## Calculated mean nearest-neighbour distance, effective hole mass and effective electron mass of crystals that contain nitrogen

Listed here are 11 crystals that contain nitrogen together with their mean nearest-neighbour distance, effective hole mass and effective electron mass, each obtained from an optB86b-vdW calculation in VASP 6.6.1.

```
crystal  structure  mean nearest-neighbour distance (Å)  hole mass (mₑ)  electron mass (mₑ)
Li2SiN2     I4/mmm                                1.790           1.320                0.35
Li2CN2      I4/mmm                                1.567           1.139                0.74
Li2GeN2     I4/mmm                                1.848           1.136                0.43
AlBN2         P3m1                                1.647           0.830                0.50
AlB2N3       I-4m2                                1.652           0.803                0.44
GaAlN2        P3m1                                1.915           0.658                0.24
AlGa2N3      I-4m2                                1.928           0.465                0.21
InAlN2        P3m1                                1.960           0.403                0.14
ScAlN2      P4/mmm                                2.156           0.288                0.23
GaBPN        P-6m2                                1.852           0.252                0.24
AlIn2N3      I-4m2                                2.046           0.184                0.08
```

The effective electron mass and the mean nearest-neighbour distance tend to move in opposite directions: a larger effective electron mass usually comes with a smaller mean nearest-neighbour distance. For ScAlN2 (effective electron mass 0.23 mₑ, mean nearest-neighbour distance 2.156 Å) and InAlN2 (effective electron mass 0.14 mₑ, mean nearest-neighbour distance 1.960 Å), the tendency fails: the larger effective electron mass belongs to ScAlN2, yet its mean nearest-neighbour distance is larger.

The series Li2CN2 1.567 Å, Li2SiN2 1.790 Å, Li2GeN2 1.848 Å replaces one element by the next heavier one in its group, and the mean nearest-neighbour distance increases each time. ScAlN2 shows the largest mean nearest-neighbour distance in the table (2.156 Å), while the smallest belongs to Li2CN2 (1.567 Å).